### Results for crystals of four elements: formation energy, mean nearest-neighbour distance and density

The following values are calculated, not measured: formation energy, mean nearest-neighbour distance and density for 13 crystals of four elements, obtained with PBEsol in VASP 6.6.1. Note that the mean atomic mass column comes from the chemical formula, not from the calculations.

| crystal | formation energy (eV/atom) | mean nearest-neighbour distance (Å) | density (g/cm³) | mean atomic mass (u) |
|---|---|---|---|---|
| Na2Mg2CO (R3m) | -0.206 | 2.330 | 2.21 | 20.43 |
| Li2AlCoO4 (C2/m) | -2.210 | 1.940 | 4.27 | 20.47 |
| MgCr4CoO8 (F-43m) | -1.939 | 1.968 | 4.85 | 29.94 |
| ScAl2BiO6 (I-42m) | -2.691 | 1.966 | 6.69 | 40.39 |
| YSc2In3N6 (C2) | -0.898 | 2.271 | 6.76 | 50.61 |
| Sc2SnPbO6 (R-3) | -2.462 | 2.091 | 6.03 | 51.18 |
| Al6Ni3Rh2Ru (Pmm2) | -0.806 | 2.516 | 7.13 | 53.74 |
| Zr2Hf2VN5 (R-3m) | -1.796 | 2.203 | 10.00 | 66.04 |
| Co2Pd2PtSi5 (P4mm) | -0.388 | 2.488 | 8.83 | 66.62 |
| Mn2CoPdGe2 (P-6m2) | -0.190 | 2.426 | 8.99 | 70.08 |
| TaMoCN (P3m1) | -0.557 | 2.186 | 11.95 | 75.73 |
| Hf3Ti3Al2Au (Amm2) | -0.273 | 2.751 | 9.34 | 103.33 |
| Hg4TeSeS2 (Cm) | -0.148 | 2.593 | 7.80 | 134.13 |

The largest mean nearest-neighbour distance in the table belongs to Hf3Ti3Al2Au (2.751 Å), and the smallest to Li2AlCoO4 (1.940 Å). Crystals with a larger mean nearest-neighbour distance tend to have a higher formation energy as well, although the trend is not strict.

This does not hold for Al6Ni3Rh2Ru and Na2Mg2CO. Although the mean nearest-neighbour distance of Al6Ni3Rh2Ru is larger (2.516 Å compared with 2.330 Å), its formation energy is lower (-0.806 eV/atom compared with -0.206 eV/atom). Zr2Hf2VN5 and TaMoCN are practically equal in mean nearest-neighbour distance (2.203 Å, 2.186 Å) yet differ clearly in formation energy (-1.796 eV/atom, -0.557 eV/atom).

Some of the crystals considered exist only on paper, and calculations of this type do not indicate which of them can be made.